GPAW calculations at the PBE level were carried out for 6 films with (101) faces, and the resulting electron affinity, surface energy, band gap and ionisation energy are tabulated below.

| crystal | crystal structure | film | electron affinity (eV) | surface energy (J/m²) | band gap (eV) | ionisation energy (eV) |
|---|---|---|---|---|---|---|
| InTe(101) | I4/mcm | 8.3 Å | 3.9 | 0.30 | 0.53 | 4.47 |
| PtS(101) | P4_2/mmc | 18.3 Å | 5.1 | 0.75 | 0.35 | 5.45 |
| TiO2(101) | rutile | 12.5 Å | 4.6 | 1.00 | 1.97 | 6.60 |
| NaGaSe2(101) | I4/mcm | 4.9 Å | 2.5 | 0.14 | 1.98 | 4.52 |
| Bi2SO2(101) | I4/mmm | 3.7 Å | 3.4 | 0.24 | 1.80 | 5.21 |
| Li2PdH4(101) | I4/mmm | 11.0 Å | 3.7 | 0.19 | 1.78 | 5.49 |

The band gap is mostly smaller where the electron affinity is larger. This tendency is not followed by TiO2(101) and Li2PdH4(101). Although TiO2(101) has the larger electron affinity (4.6 eV against 3.7 eV), its band gap is larger (1.97 eV against 1.78 eV).